### Computed electron affinity and surface energy of films that contain gallium

The values in this table are electron affinity and surface energy for 9 films that contain gallium, calculated in the unnamed plane-wave code at the r2SCAN+D4 level.

| crystal | crystal structure | film | electron affinity (eV) | surface energy (J/m²) |
|---|---|---|---|---|
| Ga2O3(11-20) | R-3 | 7.6 Å | 5.216 | 1.571 |
| Ga5AsP3N(100) | Imm2 | 5.6 Å | 4.922 | 1.073 |
| Ga3AlN4(010) | C2/m | 6.0 Å | 4.755 | 2.532 |
| AlGaAsP(010) | Cm | 11.8 Å | 4.197 | 0.998 |
| AgGaS2(110) | I-42d | 10.0 Å | 4.065 | 0.585 |
| GaAlP2(11-20) | P3m1 | 11.7 Å | 3.947 | 1.007 |
| GaSb(110) | zinc blende | 4.4 Å | 3.833 | 0.554 |
| Ga4CdBi4S(010) | R3m | 4.4 Å | 3.603 | 0.386 |
| Ga2PN(11-20) | P3m1 | 3.5 Å | 3.090 | 0.513 |

If you compare surface energies and electron affinities, the crystals with the higher surface energies mostly also have the larger electron affinities. Ga3AlN4(010) goes against this. Its surface energy is higher than that of Ga2O3(11-20) (2.532 J/m² against 1.571 J/m²), yet its electron affinity is smaller (4.755 eV against 5.216 eV). Splitting the table helps here: the 3 crystals that contain aluminium average 1.512 J/m² in surface energy, the others 0.780 J/m².